### Crystals of three elements, band gap and electronic permittivity

12 crystals of three elements, band gap and electronic permittivity. All values calculated with PBE in VASP 6.6.1. Before these calculations, all structures had been relaxed with PBEsol.

| crystal | band gap (eV) | electronic relative permittivity |
|---|---|---|
| ScGaN2 (R-3m) | 1.44 | 8.86 |
| Al2CS (P3m1) | 1.64 | 7.11 |
| MgGeN2 (R-3m) | 2.47 | 6.12 |
| K2PdC2 (P-3m1) | 1.39 | 5.51 |
| Hf3Si3N8 (P-6) | 2.34 | 5.48 |
| AlBN2 (C2) | 2.65 | 4.94 |
| AlBN2 (P3m1) | 4.18 | 4.89 |
| PbClF (P4/nmm) | 3.49 | 4.60 |
| Rb2SnCl6 (Fm-3m) | 2.51 | 2.90 |
| NaLi7O4 (Cm) | 4.40 | 2.89 |
| K2PdH4 (I4/mmm) | 2.72 | 2.88 |
| Na2BrCl (P4/mmm) | 4.61 | 2.69 |

ScGaN2 has the highest electronic permittivity in the table (8.86), Na2BrCl the lowest (2.69). Band gap and electronic permittivity tend to move in opposite directions: where band gap is larger, electronic permittivity is mostly lower.

Al2CS and K2PdC2 depart from this. The band gap of Al2CS is larger (1.64 eV against 1.39 eV), but its electronic permittivity is higher (7.11 against 5.51). MgGeN2 and Rb2SnCl6 have nearly the same band gap (2.47 eV and 2.51 eV) but clearly different electronic permittivities (6.12 and 2.90). Crystals that contain chlorine (3 of them) average 3.40 in electronic permittivity. The remaining crystals average 5.41.